### Band gap and ionisation energy in films with (110) faces

I ran optB88-vdW calculations in CP2K 2026.2 for 8 films with (110) faces, and the table collects the resulting band gap and ionisation energy. I used crystal structures that had already been relaxed with PBEsol.

| crystal | crystal structure | film | band gap (eV) | ionisation energy (eV) |
|---|---|---|---|---|
| SrS(110) | – | 8 Å, Sr at the surface | 2.1 | 4.40 |
| ZrSnS4(110) | Imma | 7.7 Å | 0.9 | 6.39 |
| SrSnS2(110) | – | 8 Å, Sn at the surface | 1.0 | 5.40 |
| SrCaS2(110) | – | 8 Å, Ca at the surface | 2.3 | 4.89 |
| BaSrS2(110) | – | 8 Å, Ba at the surface | 1.9 | 3.78 |
| LuNiSb(110) | half-Heusler | 4.4 Å | 0.1 | 3.59 |
| InBi(110) | zinc blende | 9.5 Å | 0.2 | 4.26 |
| SiGe(110) | zinc blende | 11.8 Å, H-capped | 1.2 | 4.76 |

Here the band gap and the ionisation energy appear to go their own ways. Of all the crystals in the table, SrCaS2(110) has the largest band gap, 2.3 eV. The smallest band gap, 0.1 eV, belongs to LuNiSb(110).